Density and volume per atom for a set of crystals that contain silicon

Collected here are the density and volume per atom of 11 crystals that contain silicon, as obtained from PBEsol calculations in VASP 6.6.1. No calculation is needed for the mean atomic mass, which is given by the formula.

\begin{tabular}{lrrrr}
\hline
crystal & structure & density (g/cm³) & mean atomic mass (u) & volume per atom (Å³) \\
\hline
MgAlSi4 & P2/m & 2.5 & 27 & 18.130 \\
Si7C & Pmm2 & 2.5 & 26 & 17.153 \\
TiSi & zinc blende & 2.7 & 38 & 23.401 \\
SnSiO4 & C222\_1 & 3.6 & 35 & 16.244 \\
Si2SnC3 & Cm & 3.8 & 35 & 15.544 \\
Si2GeC & P-4m2 & 3.9 & 35 & 14.890 \\
ZnCdSiTe4 & I-4 & 5.4 & 102 & 31.307 \\
NiRuSi4 & P4/nmm & 5.4 & 45 & 13.874 \\
Ti3VSi2Ge2 & Pm & 5.6 & 49 & 14.659 \\
HfVSi2 & R-3m & 7.8 & 71 & 15.213 \\
Ti2NiIrSi2 & Pmn2\_1 & 8.2 & 67 & 13.610 \\
\hline
\end{tabular}

- ZnCdSiTe4 has the largest volume per atom in the table, 31.307 Å³, and Ti2NiIrSi2 the smallest volume per atom, 13.610 Å³.
- A tendency can be seen for the volume per atom to be smaller in crystals whose density is higher.
- An exception to the tendency is found in ZnCdSiTe4 and SnSiO4, where the density is higher for ZnCdSiTe4 (5.4 g/cm³ versus 3.6 g/cm³) while the volume per atom of ZnCdSiTe4 is larger (31.307 Å³ versus 16.244 Å³).
- Although ZnCdSiTe4 has the larger volume per atom, it is the denser of the two. The reason is that its atoms are heavier on average, with a mean atomic mass of 102 u against 35 u for SnSiO4, and density is mean atomic mass divided by volume per atom.
- Another counterexample is provided by HfVSi2 and NiRuSi4. With 7.8 g/cm³, HfVSi2 has a higher density than NiRuSi4, which has 5.4 g/cm³, but the volume per atom of HfVSi2, 15.213 Å³, is larger than that of NiRuSi4, 13.874 Å³.
- Density equals mean atomic mass over volume per atom. For HfVSi2, the mean atomic mass is 71 u, compared with 45 u for NiRuSi4, and this difference outweighs the larger volume per atom, so HfVSi2 is denser.

These calculations leave open whether each crystal can be made. Several may exist only on paper.